Calculated values of the minimum optical phonon frequency, maximum zone-centre phonon frequency without LO shift, mean nearest-neighbour distance and formation energy are given below for 14 crystals that contain potassium. They were obtained with SevenNet-l3i5, using SevenNet 0.13.0.

<table>
<tr><th>crystal</th><th>min. optical phonon at Γ (cm⁻¹)</th><th>max. phonon at Γ, no LO shift (cm⁻¹)</th><th>mean nearest-neighbour distance (Å)</th><th>formation energy (eV/atom)</th></tr>
<tr><td>KBe2BH2O3 (R32)</td><td>77</td><td>2060.40</td><td>1.577</td><td>−1.7540</td></tr>
<tr><td>KGaSiO4 (P6_3)</td><td>−32</td><td>1046.88</td><td>1.856</td><td>−2.3460</td></tr>
<tr><td>KScTi2O6 (Pmm2)</td><td>−59</td><td>763.28</td><td>1.963</td><td>−2.9642</td></tr>
<tr><td>KLiTa2O6 (R3m)</td><td>−38</td><td>923.20</td><td>2.026</td><td>−2.6402</td></tr>
<tr><td>KLaTi2O6 (Amm2)</td><td>60</td><td>715.68</td><td>2.070</td><td>−3.0576</td></tr>
<tr><td>KLaTi2O6 (Fm-3m)</td><td>−152</td><td>808.39</td><td>2.129</td><td>−3.0027</td></tr>
<tr><td>KLuSn2O6 (Amm2)</td><td>−40</td><td>705.22</td><td>2.136</td><td>−2.0284</td></tr>
<tr><td>KLiTa2O6 (Cmmm)</td><td>−210</td><td>875.71</td><td>2.141</td><td>−2.6147</td></tr>
<tr><td>KLiBi2O6 (R32)</td><td>−176</td><td>640.51</td><td>2.179</td><td>−1.0767</td></tr>
<tr><td>KLaHf2O6 (I-42m)</td><td>−90</td><td>780.70</td><td>2.198</td><td>−3.2810</td></tr>
<tr><td>K2MgF4 (I4/mmm)</td><td>107</td><td>442.40</td><td>2.208</td><td>−3.1821</td></tr>
<tr><td>K3SbO3 (I-43m)</td><td>41</td><td>615.12</td><td>2.294</td><td>−1.5475</td></tr>
<tr><td>K2Na3F5 (R-3m)</td><td>64</td><td>341.20</td><td>2.457</td><td>−2.7372</td></tr>
<tr><td>K2CdPbCl6 (P4/mmm)</td><td>−50</td><td>242.65</td><td>2.867</td><td>−1.4499</td></tr>
</table>

The maximum zone-centre phonon frequency without LO shift and the mean nearest-neighbour distance are broadly related in the opposite sense, a higher maximum zone-centre phonon frequency without LO shift usually going with a smaller mean nearest-neighbour distance. An exception is provided by KLiTa2O6 (Cmmm) and KScTi2O6. The maximum zone-centre phonon frequency without LO shift is higher for KLiTa2O6 (Cmmm), at 875.71 cm⁻¹ compared with 763.28 cm⁻¹, yet the mean nearest-neighbour distance of KLiTa2O6 (Cmmm) is larger, at 2.141 Å compared with 1.963 Å. The mean nearest-neighbour distance ranges from 1.577 Å for KBe2BH2O3 to 2.867 Å for K2CdPbCl6.

Imaginary frequencies are given in the table with a negative sign. Their presence shows that the structure, as given, is not stable.